### Crystals of space group Fd-3m: elastic constant C12 and Young's modulus

The calculations used PBE in Quantum ESPRESSO and cover 7 crystals of space group Fd-3m. For each, the table gives the elastic constant C12 and Young's modulus.

```
crystal   C12 (GPa)  Young's modulus (GPa)
SiO2         124.97                  143.5
Co           145.85                  219.9
Ga2Ge2O7      85.29                  135.0
SnO2          71.44                   39.4
GeO2          98.10                   85.9
La2Si2O7     137.39                  235.6
Sc2Ti2O7     103.45                  242.8
```

Crystals with a higher elastic constant C12 tend to have a higher Young's modulus as well. The tendency does not hold for Co and Sc2Ti2O7. Although Co has a higher elastic constant C12, 145.85 GPa compared with 103.45 GPa, its Young's modulus of 219.9 GPa is lower than the 242.8 GPa of Sc2Ti2O7. In the series SiO2 143.5 GPa, GeO2 85.9 GPa, SnO2 39.4 GPa, one element moves down a group of the periodic table, and the Young's modulus falls at each step. Sc2Ti2O7 shows the highest Young's modulus, 242.8 GPa. At the other end, SnO2 has the lowest Young's modulus, 39.4 GPa.